**Calculated shear modulus, formation energy and Debye temperature of crystals of three elements**

Each row gives the calculated shear modulus, formation energy and Debye temperature of one of 8 crystals of three elements (PBE, VASP).

```
crystal	shear modulus (GPa)	formation energy (eV/atom)	elastic Debye temperature (K)
Si2Se3S (C2)	15.35	-0.4697	234.23
Hg2SeS (R-3m)	16.68	0.0116	158.69
CdPbTe2 (R-3m)	17.53	-0.3410	160.96
BaMg2Bi2 (P-3m1)	20.79	-0.6228	192.07
Ni2RuSi6 (I4/mmm)	46.17	-0.3582	418.48
SrTiO3 (R3m)	57.03	-3.1631	489.48
ScInN2 (Pmmn)	104.32	-0.7666	581.14
Ta2Nb3N5 (P-6m2)	225.96	-1.1679	678.90
```

In most pairs of crystals, the one with the higher shear modulus also has the higher Debye temperature. Compare CdPbTe2 and Si2Se3S: the shear modulus is 17.53 GPa against 15.35 GPa, so higher for CdPbTe2, but the Debye temperature of CdPbTe2, 160.96 K, is lower than the 234.23 K of Si2Se3S.